For 15 films with (001) faces we computed the electron affinity, minimum direct gap and ionisation energy with LDA in CP2K, and the results are collected in the table.

| crystal | crystal structure | film | electron affinity (eV) | minimum direct gap (eV) | ionisation energy (eV) |
|---|---|---|---|---|---|
| KCl(001) | rock salt | 9.3 Å | 1.418 | 5.0 | 6.415 |
| SiGeO4(001) | P2_1/c | 4.7 Å | 3.847 | 4.6 | 8.417 |
| AlN(001) | rock salt | 12.2 Å | 1.276 | 3.8 | 4.939 |
| Al2Ge2O7(001) | C2/c | 13.7 Å | 4.417 | 3.7 | 8.072 |
| CaMoO4(001) | I4_1/a | 5.5 Å | 4.021 | 3.6 | 7.647 |
| NaAsClF5(001) | – | 8 Å, Cl at the surface | 4.590 | 3.5 | 8.060 |
| CdCl2(001) | Pnnm | 3.9 Å | 4.672 | 3.3 | 8.004 |
| KSClO3(001) | – | 7 Å, S at the surface | 3.709 | 2.2 | 5.889 |
| SiGe(001) | Pmma | 5.5 Å, H-capped | 3.149 | 1.9 | 5.045 |
| TiO2(001) | I4_1/amd | 7.3 Å | 4.951 | 1.9 | 6.455 |
| Ge(001) | diamond | 7.1 Å, H-capped | 3.047 | 1.7 | 4.732 |
| Si(001) | diamond | 8.2 Å, H-capped | 3.772 | 1.4 | 5.189 |
| CdBiS2Cl(001) | Pnma | 6.3 Å | 4.650 | 1.0 | 5.634 |
| Sc2Al3N5(001) | – | 10 Å, Sc at the surface | 2.596 | 0.3 | 2.894 |
| LaAs2(001) | P2_1/c | 10.2 Å | 3.406 | 0.3 | 3.598 |

In the electron affinity column the two ends are TiO2(001) and AlN(001): TiO2(001) has the largest electron affinity with 4.951 eV, and AlN(001) the smallest electron affinity with 1.276 eV. A higher ionisation energy is usually found in the crystals with a larger electron affinity, although not in every case. An example that breaks the trend is TiO2(001), which has a larger electron affinity than SiGeO4(001) (4.951 eV and 3.847 eV) but an ionisation energy that is lower (6.455 eV and 8.417 eV).